## Calculated density and mean nearest-neighbour distance of crystals of space group P6_3/mmc that contain carbon

The density and mean nearest-neighbour distance of 9 crystals of space group P6_3/mmc that contain carbon were calculated with r2SCAN in VASP, and the results are collected in the following table. The mean atomic mass is included for reference. It is derived from the formula rather than from the calculations.

```
crystal	density (g/cm³)	mean atomic mass (u)	mean nearest-neighbour distance (Å)
Ta3SiC2	12.8	99.2	2.2821
Ti3SiC2	4.5	32.6	2.2078
Ti3GeC2	5.4	40.0	2.2173
NaAgCO3	4.3	31.8	1.6815
Ti3SnC2	6.0	47.7	2.2608
Zr3CN2	7.0	52.3	2.2990
Hf2SnC	11.7	121.9	2.4714
AgC	6.5	59.9	1.9464
Ti2GaC	5.4	44.4	2.2879
```

With 2.4714 Å, Hf2SnC has the largest mean nearest-neighbour distance of all entries, whereas the mean nearest-neighbour distance of NaAgCO3, 1.6815 Å, is the smallest. A larger mean nearest-neighbour distance is, for most entries, accompanied by a higher density. Ti2GaC and AgC run counter to this tendency. With 2.2879 Å, Ti2GaC has a larger mean nearest-neighbour distance than AgC with 1.9464 Å, but a lower density: 5.4 g/cm³ compared with 6.5 g/cm³. For Ta3SiC2 and Ti3SnC2, the mean nearest-neighbour distance is almost the same (2.2821 Å versus 2.2608 Å), whereas the density differs clearly (12.8 g/cm³ versus 6.0 g/cm³).